The table below covers 16 crystals of space group P-3m1. For each one it gives the density and shear modulus as I computed them with SevenNet-0 in SevenNet 0.13.0.

```json
[
  {"crystal": "Ca2PbCl6", "density (g/cm³)": 3.43, "shear modulus (GPa)": 10.6},
  {"crystal": "ScAlCu2O4", "density (g/cm³)": 4.71, "shear modulus (GPa)": 50.0},
  {"crystal": "Ba3Nb2SnO9", "density (g/cm³)": 6.50, "shear modulus (GPa)": 69.3},
  {"crystal": "Ti2InN3", "density (g/cm³)": 6.56, "shear modulus (GPa)": 89.2},
  {"crystal": "Zr2VCN2", "density (g/cm³)": 6.62, "shear modulus (GPa)": 53.7},
  {"crystal": "Sr3Hf2NbO9", "density (g/cm³)": 6.76, "shear modulus (GPa)": 72.6},
  {"crystal": "Ba3Ru2SnO9", "density (g/cm³)": 6.96, "shear modulus (GPa)": 61.4},
  {"crystal": "Ba2ReGeO6", "density (g/cm³)": 7.00, "shear modulus (GPa)": 14.1},
  {"crystal": "CrMoC2", "density (g/cm³)": 7.37, "shear modulus (GPa)": 90.7},
  {"crystal": "LaCeCu2Sn2", "density (g/cm³)": 7.41, "shear modulus (GPa)": 20.9},
  {"crystal": "Fe8Ni3Cu", "density (g/cm³)": 8.17, "shear modulus (GPa)": 24.0},
  {"crystal": "Nb2Mn", "density (g/cm³)": 8.23, "shear modulus (GPa)": 27.4},
  {"crystal": "In2Co3", "density (g/cm³)": 8.46, "shear modulus (GPa)": 23.0},
  {"crystal": "NiPdSn2", "density (g/cm³)": 8.68, "shear modulus (GPa)": 17.4},
  {"crystal": "MnFe3Co2", "density (g/cm³)": 8.73, "shear modulus (GPa)": 57.6},
  {"crystal": "ZrHfMo4N6", "density (g/cm³)": 9.49, "shear modulus (GPa)": 109.7}
]
```

ZrHfMo4N6 has the highest density in the table at 9.49 g/cm³, and Ca2PbCl6 has the lowest density at 3.43 g/cm³. In this set, the shear modulus and the density don't seem to be connected in any obvious way.